Each of the 7 crystals that contain lithium below appears with its c-axis thermal expansion coefficient at 300 K and bulk modulus, computed with PET-OMAD-S in UPET 0.3.1.

| crystal | structure | c-axis thermal expansion coefficient at 300 K (×10⁻⁶/K) | bulk modulus (GPa) |
|---|---|---|---|
| CsLiSe | P4/nmm | 20.4 | 20.4 |
| LiPd | WC type | 9.5 | 91.9 |
| LiIO3 | P6_3 | 31.8 | 38.7 |
| NaLi5Sb2 | P3m1 | 27.6 | 25.9 |
| LiIr | WC type | 25.7 | 148.7 |
| Li3N | P6_3/mmc | 22.1 | 70.3 |
| LiBeP | P4/nmm | 25.6 | 58.7 |

For bulk modulus, the extremes are LiIr with 148.7 GPa and CsLiSe with 20.4 GPa. No clear connection between c-axis thermal expansion coefficient at 300 K and bulk modulus appears in these data.